**Crystals of space group P-62m that contain selenium and their calculated lattice parameter a and band gap**

The table below lists the lattice parameter a and band gap of 6 crystals of space group P-62m that contain selenium, all calculated with PBE in the unnamed code.

```
crystal	a (Å)	band gap (eV)
Lu3Sc5Se	8.49	0.000
Ba2H3Se6N	8.67	0.234
Rb5CuSe3	9.11	0.365
Rb5AuSe3	9.29	0.628
Rb5AgSe3	9.29	0.856
Rb5NaSe3	9.36	1.085
```

Of the crystals listed, Rb5NaSe3 has the largest lattice parameter a, 9.36 Å, and Lu3Sc5Se the smallest, 8.49 Å. If the crystals are compared in pairs, the one with the larger lattice parameter a mostly has the larger band gap too. Compared with measurements, PBE usually underestimates band gaps.